For this exercise we take 14 films that contain platinum and tabulate their density of states near the Fermi level and surface energy, values that were calculated with PBEsol using VASP 6.6.1.

```
crystal          crystal structure    film  DOS within 0.2 eV of the Fermi level (states/eV per atom)  surface energy (J/m²)
CePt(110)                     Cmcm   7.2 Å                                                       4.04                   1.43
NiPt(11-20)                   R-3m   8.0 Å                                                       1.69                   2.42
CoNiPt(11-20)                 P3m1   5.2 Å                                                       1.27                   2.37
CoPt(001)                     Pmma   4.6 Å                                                       1.22                   2.05
PtMo(001)                     Pmma   4.9 Å                                                       0.91                   2.40
Ag2Pt3(001)                   C2/m   9.0 Å                                                       0.87                   1.48
Al4CoPtRu2(110)             P4/mmm   8.4 Å                                                       0.70                   2.21
InPt2As(100)                Pmn2_1   3.7 Å                                                       0.64                   0.91
PtSn(11-20)              NiAs type   8.2 Å                                                       0.60                   1.25
AlPt(110)                    P2_13   3.4 Å                                                       0.60                   1.87
CoPtSi2(001)                  P2_1   4.7 Å                                                       0.53                   1.03
NiPtSi(100)                  I-4m2   3.9 Å                                                       0.52                   1.82
PtSn4(001)                    Ccce  12.8 Å                                                       0.47                   0.80
PtBi2(001)                    Pa-3  10.1 Å                                                       0.43                   0.62
```

Broadly speaking, the crystals with a higher density of states near the Fermi level are also those with a higher surface energy, though the link is a tendency rather than a rule. One exception is CePt(110) compared with Al4CoPtRu2(110). Its density of states near the Fermi level of 4.04 states/eV per atom exceeds the 0.70 states/eV per atom of Al4CoPtRu2(110), while its surface energy of 1.43 J/m² is lower than the 2.21 J/m² of Al4CoPtRu2(110). The density of states near the Fermi level ranges from 0.43 states/eV per atom for PtBi2(001) up to 4.04 states/eV per atom for CePt(110).